**Ionisation energy and band gap, computed for films that contain silver**

Listed here are 12 films that contain silver with their ionisation energy and band gap. The values come from calculations with PBEsol, run in VASP 6.6.1.

| crystal | crystal structure | film | ionisation energy (eV) | band gap (eV) |
|---|---|---|---|---|
| CsAg3S2(100) | C2/m | 21.9 Å | 4.01 | 0.4 |
| LiAgTe(110) | half-Heusler | 4.6 Å | 4.38 | 1.4 |
| ZnInAgTe3(010) | Cm | 4.5 Å | 5.10 | 1.4 |
| CdAg2SiTe4(100) | I-42m | 15.7 Å | 5.45 | 0.8 |
| Hf2AgN3(11-20) | R-3m | 8.2 Å | 4.27 | 1.0 |
| In2CuAgTe2Se2(100) | C2 | 15.2 Å | 4.95 | 0.7 |
| Cu2Ag3Cl5(110) | – | 10 Å, Cu at the surface | 5.89 | 0.6 |
| LuAgSe2(001) | P2_12_12_1 | 20.1 Å | 5.76 | 1.0 |
| Li3Ag2I5(001) | – | 15 Å, Ag at the surface | 5.04 | 0.9 |
| Ag6TeO6(10-11) | R-3 | 10.0 Å | 5.56 | 0.2 |
| Ag2O(111) | Pn-3m | 13.6 Å | 4.94 | 0.3 |
| Ba2Ag2BiP(11-20) | P-6m2 | 4.7 Å | 3.42 | 0.6 |

In this set the ionisation energy is highest for Cu2Ag3Cl5(110) (5.89 eV) and lowest for Ba2Ag2BiP(11-20) (3.42 eV). Across these crystals, ionisation energies and band gaps vary without evident connection.